Calculated density and volume per atom of crystals that contain tungsten

Listed below are the density and volume per atom of 9 crystals that contain tungsten, as calculated with PW91 in GPAW. Of the listed quantities, only the mean atomic mass is not a calculated result, since the formula fixes it. Volumes from PW91 are usually a little larger than measured ones, which makes the densities slightly too low.

```
crystal,density (g/cm³),volume per atom (Å³),mean atomic mass (u)
InW3 (Fm-3m),16.2,17.099,166.58
NbW (CsCl type),13.6,16.938,138.37
NbWMo (P3m1),12.5,16.531,124.23
W3Mo (Fm-3m),16.8,16.031,161.87
WMo (Cmmm),14.6,15.961,139.90
WMo (CsCl type),14.6,15.935,139.90
WO3 (P4/nmm),6.8,14.247,57.96
NbW2C3 (P6_3/mmc),11.0,12.440,82.77
WN2 (P6_3/mmc),12.2,9.642,70.62
```

Of all entries, InW3 has the largest volume per atom (17.099 Å³) and WN2 the smallest (9.642 Å³). As a tendency, volume per atom and mean atomic mass rise together. Entries with a larger volume per atom generally show a higher mean atomic mass. For NbWMo and WMo (CsCl type) the tendency is reversed: volume per atom 16.531 Å³ against 15.935 Å³, mean atomic mass 124.23 u against 139.90 u, so NbWMo has the larger volume per atom but the lower mean atomic mass.